Computed elastic constant C33 and elastic constant C44 across crystals that contain yttrium

This table brings together the elastic constant C33 and elastic constant C44 of 10 crystals that contain yttrium. The numbers come from calculations with PET-MAD-S 1.6 in UPET.

| crystal | structure | C33 (GPa) | C44 (GPa) |
|---|---|---|---|
| NaYTeSe | R3m | 49.82 | 20 |
| Sr2Y2P2C | P-6m2 | 93.29 | 20 |
| YCuS2 | I-42d | 95.05 | 10 |
| Y2MgSb2 | P4/mbm | 108.69 | 46 |
| LaYP2 | P4/mmm | 190.76 | 41 |
| Y4GaN5 | R3m | 216.54 | 29 |
| YB2 | P6/mmm | 305.18 | 125 |
| YSc2In3N6 | P3m1 | 358.12 | 92 |
| Y3ScGa4In4N12 | P3m1 | 375.20 | 76 |
| YScGaN3 | P3m1 | 376.02 | 86 |

There is a general tendency for a higher elastic constant C33 to come with a higher elastic constant C44, with some exceptions. An exception to this trend shows up with Y2MgSb2 and Y4GaN5. Although Y2MgSb2 has the higher elastic constant C44 of the two (46 GPa against 29 GPa), its elastic constant C33 is lower, at 108.69 GPa against 216.54 GPa. The same happens with YB2 and Y3ScGa4In4N12. Although YB2 has the higher elastic constant C44 of the two (125 GPa versus 76 GPa), its elastic constant C33 is lower, with 305.18 GPa for YB2 against 375.20 GPa for Y3ScGa4In4N12. The 3 crystals that contain scandium have a mean elastic constant C44 of 85 GPa, compared with 42 GPa for the rest.